## Results for crystals of space group R3m that contain selenium: band gaps

This table holds calculated band gaps for 19 crystals of space group R3m that contain selenium, obtained with LDA in Quantum ESPRESSO 7.5. Structural relaxation had been done separately, with PBEsol. The mean atomic mass was not a calculated result but followed from the formula.

| crystal | mean atomic mass (u) | band gap (eV) |
|---|---|---|
| MgZn3SeS3 | 49.4 | 1.47 |
| CaZnTeSe | 78.0 | 1.33 |
| Zn2SeS | 60.4 | 1.29 |
| Rb2SeI3Cl3 | 81.9 | 1.21 |
| ZnBeTeSe | 70.2 | 1.09 |
| MgCdSe2 | 73.7 | 0.97 |
| Cd3PbSe4 | 107.5 | 0.78 |
| CdSnSe2 | 97.3 | 0.47 |
| ZnCdSe2 | 83.9 | 0.43 |
| Ge2TeSe | 88.0 | 0.41 |
| Ge4PbTe2Se3 | 99.0 | 0.31 |
| GePb4TeSe4 | 134.5 | 0.24 |
| HgCdSe2 | 117.7 | 0.00 |
| AlFeAs2Se6 | 70.6 | 0.00 |
| Cd4HgSe5 | 104.5 | 0.00 |
| Cd4TeSeS2 | 90.0 | 0.00 |
| ZnPbTeSe | 119.8 | 0.00 |
| Cd4HgSe2S3 | 90.4 | 0.00 |
| Cd2Hg3Se2S3 | 108.1 | 0.00 |

Crystals with a larger band gap mostly had a lower mean atomic mass. One exception was Cd3PbSe4: its band gap was larger than that of AlFeAs2Se6 (0.78 eV against 0.00 eV), yet its mean atomic mass was higher (107.5 u against 70.6 u). Taken as a group, the 4 crystals that contain mercury averaged 0.00 eV in band gap, the remaining ones 0.67 eV. LDA usually gives band gaps below the measured ones. Whether all of these crystals can be made was not settled by the calculations, and some are known only on paper.